Crystals that contain silicon and their calculated volume per atom, net spin moment per atom and formation energy

The table below gives the volume per atom, net spin moment per atom and formation energy of 6 crystals that contain silicon, as calculated with PBE in VASP. The values of mean atomic mass are taken from the formula of each crystal and were not calculated. It is common for PBE to overestimate volumes slightly, which leads to densities a little below the measured values.

```
crystal                 mean atomic mass (u)  volume per atom (Å³)  net moment per atom (μB)  formation energy (eV/atom)
Ba2Co5Si4 (Cmce)                          62                  16.7                       0.0                       −0.37
V3Co2Si (Fd-3m)                           50                  12.3                       0.0                       −0.33
Ca3MnAl2Si3 (P6_3/mmc)                    35                  22.2                       0.0                       −0.30
VFeSi (Pnma)                              45                  12.2                       0.1                       −0.48
CoRuSi2 (P2_1)                            54                  12.2                       0.2                       −0.58
Mn2Fe3Si3 (Ibam)                          45                  11.6                       1.2                       −0.36
```

A tendency is apparent: the volume per atom is mostly smaller in those crystals where the net spin moment per atom is larger.